**Defect formation energy and density of states near the Fermi level of point defects in crystals that contain nitrogen**

Values of defect formation energy and density of states near the Fermi level for 8 point defects in crystals that contain nitrogen. They were calculated in VASP with PBEsol.

| crystal | crystal structure | defect | defect formation energy (eV) | DOS within 0.4 eV of the Fermi level (states/eV per atom) |
|---|---|---|---|---|
| Ti7WN8 | P-3m1 | Ti vacancy (site 1 of 3), cell of 31 atoms | 3.6 | 0.50 |
| Ti2AlN | P6_3/mmc | Al-on-Ti antisite, cell of 32 atoms | 2.0 | 0.43 |
| ZrTi4N5 | I4/m | O interstitial, cell of 31 atoms | 1.3 | 0.38 |
| TaW2N3 | R32 | N vacancy, cell of 23 atoms | 1.3 | 0.36 |
| AlInSbN | P3m1 | In-on-Sb antisite, cell of 36 atoms | 0.5 | 0.23 |
| Zr3NbN4 | Cmmm | O interstitial, cell of 33 atoms | 0.0 | 0.34 |
| HfTiCN | P4/mmm | N-on-C antisite, −1% biaxial strain in the (001) plane, cell of 32 atoms | -1.8 | 0.29 |
| Zr2HfCN2 | P-3m1 | N-on-C antisite, cell of 24 atoms | -1.9 | 0.30 |

Defect formation energy ranges from -1.9 eV for the N-on-C antisite in Zr2HfCN2 to 3.6 eV for the Ti vacancy in Ti7WN8. Density of states near the Fermi level and defect formation energy tend to rise together. Where the density of states near the Fermi level is higher, the defect formation energy is mostly higher. The N-on-C antisite in Zr2HfCN2 goes against this: its density of states near the Fermi level is higher than that of the In-on-Sb antisite in AlInSbN (0.30 states/eV per atom against 0.23 states/eV per atom), yet its defect formation energy is lower (-1.9 eV against 0.5 eV).

All defects are neutral. Energies refer to exchange of atoms with the pure elements.